## Crystals of space group Cmmm: formation energy, Drude plasma energy and electron–phonon coupling constant

Here are 8 crystals of space group Cmmm with their formation energy, Drude plasma energy and electron–phonon coupling constant. These values come from r2SCAN calculations run in the unnamed plane-wave code.

```
crystal   formation energy (eV/atom)  Drude plasma energy (eV)  electron–phonon coupling λ
TiTaMo4                        −0.18                     6.418                        0.24
HfTaMo4                        −0.14                     6.327                        0.23
Nb3Cu                           0.03                     5.846                        0.62
In3Ni2Cu                       −0.18                     5.575                        0.19
In3Ni2Ag                       −0.13                     5.563                        0.37
Al3CuRu2                       −0.67                     4.471                        0.35
V5Al                           −0.13                     3.815                        0.79
V5In                            0.02                     3.160                        0.49
```

The highest formation energy in the table belongs to Nb3Cu (0.03 eV/atom). The lowest belongs to Al3CuRu2 (−0.67 eV/atom). Looking down the columns, crystals with a larger electron–phonon coupling constant usually also show a higher formation energy. Compare Al3CuRu2 with HfTaMo4. Although Al3CuRu2 has the larger electron–phonon coupling constant, 0.35 against 0.23, its formation energy of −0.67 eV/atom is lower than that of HfTaMo4, −0.14 eV/atom.